# Volume per atom and formation energy for a set of crystals that contain nitrogen

Calculated with RPBE in Quantum ESPRESSO 7.5, the volume per atom and formation energy of 9 crystals that contain nitrogen are collected in the table below.

| crystal | volume per atom (Å³) | formation energy (eV/atom) |
|---|---|---|
| Ti4CN3 (Pm-3m) | 9.9 | -1.41 |
| V4CN3 (Pm-3m) | 8.9 | -0.74 |
| Ta2MoN3 (R32) | 10.8 | -0.71 |
| HfWN2 (P-6m2) | 11.3 | -0.69 |
| TiMoN (I-4m2) | 12.2 | -0.69 |
| TaMo2N3 (R32) | 10.5 | -0.44 |
| TiSiN (I-4m2) | 11.6 | -0.41 |
| MgGeN2 (P3m1) | 12.6 | -0.23 |
| CdGeN2 (P3m1) | 14.4 | 0.48 |

The highest formation energy in the table belongs to CdGeN2 (0.48 eV/atom), the lowest to Ti4CN3 (-1.41 eV/atom). By and large, formation energy increases along with volume per atom across these crystals.

Compare HfWN2 with TaMo2N3. The volume per atom of HfWN2 is larger (11.3 Å³ against 10.5 Å³), yet its formation energy (-0.69 eV/atom) is lower than that of TaMo2N3 (-0.44 eV/atom). Of the crystals in the table, 3 contain titanium. Their mean formation energy is -0.84 eV/atom, compared with -0.39 eV/atom for the remainder.